For this report, 12 crystals that contain platinum were studied. Their maximum atomic spin moments, as calculated with r2SCAN in VASP 6.6.1, are shown in the table. Before these calculations, the crystal structures were relaxed with PBEsol, which is another method. The mean atomic mass is included for comparison. It is found from the formula rather than from the calculations.

| crystal | structure | mean atomic mass (u) | max. spin moment of an atom (μB) |
|---|---|---|---|
| HoPtBi | half-Heusler | 190 | 3.6 |
| Hf2FePt3 | R-3m | 166 | 3.0 |
| YFeNiPt3 | P-6m2 | 131 | 3.2 |
| FeNi2Pt3 | P4/mmm | 126 | 3.2 |
| Fe2Ni3Pt3 | P4mm | 109 | 3.4 |
| MnFe2Ni5Pt4 | P4mm | 103 | 3.8 |
| Co2CuPt | P2/m | 94 | 2.0 |
| Mn3Co2Ni4Pt3 | P2/m | 92 | 3.7 |
| Mn3Fe2Ni4Pt3 | Pm | 91 | 3.7 |
| Mn3Pt | P-4m2 | 90 | 3.5 |
| Al8Co3Pt5 | Pmmm | 86 | 1.3 |
| Mn3PtF8 | P-42m | 43 | 4.6 |

Looking at the maximum atomic spin moment, the two ends of the range are Mn3PtF8 with 4.6 μB and Al8Co3Pt5 with 1.3 μB. In this table, there is no clear relation between the mean atomic mass and the maximum atomic spin moment. The 3 crystals that contain cobalt have a mean maximum atomic spin moment of 2.3 μB, while the others have a mean maximum atomic spin moment of 3.6 μB.